Point defects in crystals that contain indium: defect formation energy, outward shift of the neighbours and maximum shift of a host atom

The table lists the defect formation energy, outward shift of the neighbours and maximum shift of a host atom of 11 point defects in crystals that contain indium, calculated with PBE in the unnamed code.

\begin{tabular}{lrrrrr}
\hline
crystal & crystal structure & defect & defect formation energy (eV) & mean outward shift of neighbours (Å) & max. shift of a host atom (Å) \\
\hline
GaInS3 & R3c & In vacancy, cell of 29 atoms & 4.84 & -0.08 & 0.8 \\
ScInN2 & R-3m & N vacancy (next to 6 Sc), cell of 31 atoms & 3.88 & 0.07 & 0.1 \\
AlIn2As3 & P3m1 & Al vacancy (site 1 of 2), cell of 47 atoms & 3.58 & 0.01 & 0.2 \\
ZnIn2Se4 & I-4 & In vacancy (site 2 of 2), −1\% biaxial strain in the (001) plane, cell of 34 atoms & 3.18 & -0.65 & 0.9 \\
In5As4N & R3m & As vacancy (site 4 of 4), cell of 29 atoms & 1.91 & -0.20 & 0.4 \\
Al2Ga4InSb7 & Cm & Al-on-Sb antisite (site 5 of 7), cell of 28 atoms & 1.61 & -0.12 & 0.2 \\
Ga2In2SbAs3 & R3m & As-on-In antisite (next to 3 As and 1 Sb), cell of 32 atoms & 1.38 & -0.02 & 0.0 \\
InAg3 & Cu3Au type & Ag vacancy, cell of 31 atoms & 0.48 & -0.04 & 0.1 \\
Y2Sc2InN5 & C2/m & Y-on-Sc antisite, cell of 30 atoms & 0.42 & 0.07 & 0.1 \\
AlGa2In2As5 & R3m & Al-on-In antisite (site 1 of 2), cell of 40 atoms & -0.61 & -0.14 & 0.2 \\
Sc2InN3 & Immm & Sc-on-In antisite, cell of 30 atoms & -4.68 & -0.06 & 0.1 \\
\hline
\end{tabular}

The 3 crystals that contain scandium have a mean outward shift of the neighbours of 0.03 Å, the others a mean of −0.15 Å. Compared pair by pair, the crystal whose maximum shift of a host atom is larger usually has the smaller outward shift of the neighbours. The Al vacancy in AlIn2As3 and the Sc-on-In antisite in Sc2InN3 go against this tendency. The Al vacancy in AlIn2As3 has the larger maximum shift of a host atom (0.2 Å against 0.1 Å), yet its outward shift of the neighbours is larger: 0.01 Å against −0.06 Å. Also compare the N vacancy in ScInN2 with the As-on-In antisite in Ga2In2SbAs3. Although the maximum shift of a host atom of the N vacancy in ScInN2 is larger (0.1 Å versus 0.0 Å), its outward shift of the neighbours is larger (0.07 Å versus −0.02 Å).

Each defect is neutral, and its energy is taken relative to the pure elements, with which atoms are exchanged.